Each of the 12 crystals that contain oxygen in the table was calculated with PBE+D3 in SIESTA 5.4.2, and the columns give the band gap and effective electron mass that came out.

| crystal | structure | band gap (eV) | electron mass (mₑ) |
|---|---|---|---|
| AlP3O9 | Cc | 5.666 | 0.8 |
| LaBO3 | P2_1/m | 4.210 | 2.7 |
| LaAlO3 | cubic perovskite | 3.482 | 0.5 |
| CaSbAsO6 | P312 | 2.492 | 0.4 |
| Mg2SnO4 | Imma | 2.287 | 0.3 |
| LiNO3 | R3m | 2.213 | 2.1 |
| LiInO2 | I4_1/amd | 1.856 | 0.3 |
| MgSnO3 | Pnma | 1.682 | 0.3 |
| KBiO2 | R-3m | 0.949 | 0.3 |
| Mg2ZnCd3O6 | Cm | 0.692 | 0.2 |
| SiGeAs2O | P2_1 | 0.596 | 0.3 |
| CdSnO3 | Pnma | 0.555 | 0.1 |

The largest band gap belongs to AlP3O9 (5.666 eV), the smallest band gap to CdSnO3 (0.555 eV). If you compare two crystals from the table, the one with the larger band gap usually also has the larger effective electron mass. Compare LaAlO3 with LiNO3. Although LaAlO3 has a larger band gap (3.482 eV versus 2.213 eV), its effective electron mass is smaller (0.5 mₑ versus 2.1 mₑ).